For 6 crystals that contain chromium, the minimum optical phonon frequency, maximum zone-centre phonon frequency without LO shift and mean nearest-neighbour distance were calculated with PBE using VASP and are given below.

<table>
<tr><th>crystal</th><th>structure</th><th>min. optical phonon at Γ (cm⁻¹)</th><th>max. phonon at Γ, no LO shift (cm⁻¹)</th><th>mean nearest-neighbour distance (Å)</th></tr>
<tr><td>TaCr</td><td>Cmmm</td><td>204.48</td><td>232</td><td>2.616</td></tr>
<tr><td>CrFeO3</td><td>R3c</td><td>172.65</td><td>605</td><td>1.949</td></tr>
<tr><td>CrCo2Si</td><td>Heusler</td><td>240.01</td><td>306</td><td>2.439</td></tr>
<tr><td>Cr2PCl</td><td>P-4m2</td><td>65.78</td><td>374</td><td>2.415</td></tr>
<tr><td>NaCrP2S7</td><td>C2</td><td>29.42</td><td>564</td><td>2.172</td></tr>
<tr><td>CrRh3</td><td>Cu3Au type</td><td>160.18</td><td>222</td><td>2.681</td></tr>
</table>

The largest mean nearest-neighbour distance in the table is found for CrRh3 (2.681 Å), the smallest for CrFeO3 (1.949 Å). Without exception, the sequence of the crystals by maximum zone-centre phonon frequency without LO shift runs opposite to that by mean nearest-neighbour distance.